Crystals of four elements: Debye temperature, longitudinal speed of sound and volume per atom

This page collects the calculated Debye temperature, longitudinal speed of sound and volume per atom of 11 crystals of four elements, obtained with MACE-MPA-0 in MACE.

```
crystal              elastic Debye temperature (K)  longitudinal speed of sound (km/s)  volume per atom (Å³)
Al3GaSb2As2 (Amm2)                             287                                 4.7                26.452
CaLi4Se2I2 (P4/mmm)                            193                                 3.2                27.510
LaCrTeO6 (P-31m)                               303                                 4.5                14.457
SrCaCd4Sb4 (C2/m)                              162                                 3.1                30.569
Zn2SiSnN4 (Pc)                                 528                                 6.7                12.265
TaWSiC (R3m)                                   297                                 4.4                13.365
EuLu3Cd2Hg2 (P-4m2)                            179                                 2.9                25.661
BaSrSb2O6 (Cm)                                 327                                 5.1                15.415
NaLiIr2O6 (R3)                                 410                                 5.4                10.662
LiAgBi2O6 (R3)                                 276                                 4.0                13.566
BaSrCu6O8 (Immm)                               360                                 4.9                14.785
```

The volume per atom ranges from 10.662 Å³ for NaLiIr2O6 to 30.569 Å³ for SrCaCd4Sb4. On the whole, the volume per atom is smaller where the Debye temperature is higher. Compare BaSrSb2O6 and LiAgBi2O6: the Debye temperature of BaSrSb2O6 is higher (327 K against 276 K), but its volume per atom is larger (15.415 Å³ against 13.566 Å³). Averaged over the 5 crystals that contain oxygen, the volume per atom is 13.777 Å³. For the others it is 22.637 Å³.